Using PBEsol in VASP, we calculated the maximum shift of a host atom, defect formation energy and maximum gap near the Fermi level of 7 point defects in crystals that contain lithium, and the results are listed below.

```
crystal      crystal structure                                                                    defect  max. shift of a host atom (Å)  defect formation energy (eV)  max. gap near the Fermi level (eV)
LiNbO2                P6_3/mmc                                               O vacancy, cell of 31 atoms                          0.061                         5.872                                1.15
Li4CdP2                   R-3m                                       Li-on-Cd antisite, cell of 28 atoms                          0.095                         0.225                                0.68
LiTa2AgO6                   R3                                       Ag-on-Li antisite, cell of 40 atoms                          0.168                         3.723                                1.88
Li3Ag3BrCl5               P3m1                                Li vacancy (site 1 of 3), cell of 35 atoms                          0.183                         3.348                                1.55
Li16TaNbP8O                 R3                                Li vacancy (site 3 of 8), cell of 26 atoms                          0.391                         2.201                                1.78
KLiTa2O6                    R3                                          O interstitial, cell of 31 atoms                          1.036                         0.909                                2.24
LiCl                      Immm  Xe interstitial, −2% biaxial strain in the (110) plane, cell of 33 atoms                          2.248                         5.714                                4.91
```

At the top end of the maximum gap near the Fermi level range sits the Xe interstitial in LiCl with 4.91 eV, and at the bottom end sits the Li-on-Cd antisite in Li4CdP2 with 0.68 eV. Crystals with a larger maximum shift of a host atom tend to have a larger maximum gap near the Fermi level as well, though there are exceptions. Exceptions exist. Take the Li-on-Cd antisite in Li4CdP2: its maximum shift of a host atom, 0.095 Å, is larger than that of the O vacancy in LiNbO2, 0.061 Å. Yet its maximum gap near the Fermi level, 0.68 eV, is smaller than that of the O vacancy in LiNbO2, 1.15 eV.